## Calculated band gaps of crystals that contain zinc

The table below gives the calculated band gaps of 7 crystals that contain zinc, obtained with DD-r2SCANH in the unnamed plane-wave code. Relaxation of the structures had been done with r2SCAN ahead of these runs. The mean atomic mass follows from the formula alone and needs no calculation.

```
crystal	structure	band gap (eV)	mean atomic mass (u)
CaZnC2O6	R-3	8.438	22.55
ZnSe	wurtzite	2.895	72.18
Zn6SeS5	P31m	3.792	52.63
ZnS	wurtzite	4.034	48.72
ZnTe	wurtzite	2.583	96.49
Zn6Se5S	P31m	3.037	68.27
Zn2SeS	Cm	3.395	60.45
```

Put in rising order of mean atomic mass, the crystals are in falling order of band gap. Splitting the table, the 4 crystals that contain selenium give a mean band gap of 3.280 eV, the remainder 5.018 eV.